**Crystals that contain aluminium: minimum direct gaps**

Calculations with HSEsol in the unnamed plane-wave code gave the minimum direct gaps of the 8 crystals that contain aluminium in this table. The structures had been relaxed beforehand with a different method, PBEsol. Unlike the other columns, the mean atomic mass comes from the formula, not from the calculations.

```
crystal        structure  mean atomic mass (u)  minimum direct gap (eV)
ScAl2N3           P6_3mc                 23.49                     4.49
Sc3AlN4             R-3m                 27.23                     2.60
ScAlGa4In2O12         P1                 38.62                     3.80
AlInCu2O4          P-3m1                 41.61                     3.28
Ba2NbAlO6          Fm-3m                 49.05                     4.51
AlIn3N4             P3m1                 53.43                     1.21
Al2In3P5            Imm2                 55.33                     2.29
AlGa2Sb3            P3m1                 88.62                     0.84
```

Where the mean atomic mass is higher, the minimum direct gap tends to be smaller. Ba2NbAlO6 and Sc3AlN4 go against it. Although the mean atomic mass of Ba2NbAlO6 (49.05 u) is higher than that of Sc3AlN4 (27.23 u), its minimum direct gap (4.51 eV) is larger than the 2.60 eV of Sc3AlN4. The largest minimum direct gap belongs to Ba2NbAlO6, at 4.51 eV, and the smallest minimum direct gap to AlGa2Sb3, at 0.84 eV. Split the table: 3 crystals contain oxygen, with a mean minimum direct gap of 3.86 eV. The others average 2.29 eV.